Here are 11 crystals that contain lithium, each with its maximum zone-centre phonon frequency without LO shift, elastic constant C11, elastic constant C33 and shear modulus as calculated with SevenNet-l3i5 in SevenNet 0.13.0.

\begin{tabular}{lrrrr}
\hline
crystal & max. phonon at Γ, no LO shift (cm⁻¹) & C11 (GPa) & C33 (GPa) & shear modulus (GPa) \\
\hline
Li8GeO6 (R-3) & 615.69 & 177 & 166 & 57.0 \\
LiBiO3 (R-3c) & 602.78 & 175 & 134 & 54.1 \\
Li2TaNbSe6 (R-3) & 294.80 & 70 & 92 & 24.8 \\
Li2NbBiO6 (R3) & 686.73 & 156 & 92 & 19.0 \\
Li2ZnCdF6 (R3) & 432.12 & 96 & 75 & 25.5 \\
LiCuCl2 (P4/mmm) & 236.07 & 63 & 59 & 13.7 \\
Li4Cd2SnPb (R-3m) & 259.61 & 48 & 51 & 7.2 \\
LiDy4MnCd2 (R-3m) & 213.90 & 77 & 45 & 11.9 \\
LiCuI2 (P4/mmm) & 188.92 & 56 & 40 & 11.5 \\
Li5Bi (R32) & 342.39 & 36 & 40 & 8.4 \\
LiSbTeSe (P3m1) & 224.20 & 50 & 40 & 11.6 \\
\hline
\end{tabular}

On the whole, the elastic constant C33 and the maximum zone-centre phonon frequency without LO shift rise together, though not in every case. LiCuCl2 and Li5Bi go against this. LiCuCl2 has the higher elastic constant C33 (59 GPa against 40 GPa), yet its maximum zone-centre phonon frequency without LO shift is lower (236.07 cm⁻¹ against 342.39 cm⁻¹). Of all entries, Li2NbBiO6 has the highest maximum zone-centre phonon frequency without LO shift (686.73 cm⁻¹) and LiCuI2 the lowest maximum zone-centre phonon frequency without LO shift (188.92 cm⁻¹). In the table, 3 crystals contain oxygen. Their mean maximum zone-centre phonon frequency without LO shift is 635.07 cm⁻¹, compared with 274.00 cm⁻¹ for the rest.